## Surface energy, minimum direct gap, electron affinity and ionisation energy for a set of films that contain indium

The table lists the surface energy, minimum direct gap, electron affinity and ionisation energy of 14 films that contain indium, calculated with PBEsol in VASP 6.6.1.

| crystal | crystal structure | film | surface energy (J/m²) | minimum direct gap (eV) | electron affinity (eV) | ionisation energy (eV) |
|---|---|---|---|---|---|---|
| Al2GaIn2P5(010) | Cm | 6.0 Å | 0.87 | 0.789 | 4.95 | 5.477 |
| Al2InAs2P(100) | I-4m2 | 8.1 Å | 0.74 | 1.354 | 4.26 | 5.189 |
| Al4InP5(11-20) | R3m | 3.9 Å | 0.73 | 2.221 | 3.82 | 5.913 |
| Al2Ga2InP5(100) | Imm2 | 3.9 Å | 0.70 | 1.818 | 3.76 | 5.469 |
| Ga2In3AsP4(010) | Imm2 | 8.1 Å | 0.70 | 1.060 | 4.09 | 5.027 |
| Ga3In2As4P(100) | I-4m2 | 6.1 Å | 0.69 | 0.732 | 4.76 | 4.921 |
| AlIn2As3(010) | Imm2 | 18.9 Å | 0.56 | 0.742 | 4.23 | 4.969 |
| Ga2In2As3P(010) | Cm | 10.3 Å | 0.56 | 0.922 | 4.20 | 4.966 |
| AlIn5As6(010) | Cm | 19.2 Å | 0.55 | 0.533 | 4.39 | 4.920 |
| Ga2InAs3(010) | Cmc2_1 | 10.6 Å | 0.54 | 0.822 | 4.07 | 4.892 |
| In3Sb2As(11-20) | P3m1 | 6.8 Å | 0.47 | 0.552 | 4.50 | 4.720 |
| In3SbAsP(010) | Imm2 | 4.4 Å | 0.44 | 0.966 | 3.85 | 4.812 |
| GaIn2BiSb2(010) | Imm2 | 9.2 Å | 0.44 | 0.249 | 4.05 | 4.299 |
| AgInTe2(11-20) | R3m | 4.6 Å | 0.21 | 1.609 | 3.87 | 5.451 |

Ionisation energy and minimum direct gap tend to rise together, with a higher ionisation energy mostly paired with a larger minimum direct gap. One exception is Al2GaIn2P5(010). Its ionisation energy is higher than that of Ga2In3AsP4(010), 5.477 eV against 5.027 eV, but its minimum direct gap is smaller, 0.789 eV against 1.060 eV. For Al2GaIn2P5(010), ionisation energy 5.477 eV and minimum direct gap 0.789 eV, for Al2Ga2InP5(100), 5.469 eV and 1.818 eV: close in ionisation energy, clearly apart in minimum direct gap. For the 3 crystals that contain antimony, the mean minimum direct gap is 0.589 eV. For the rest it is 1.146 eV. The minimum direct gap ranges from 0.249 eV for GaIn2BiSb2(010) to 2.221 eV for Al4InP5(11-20).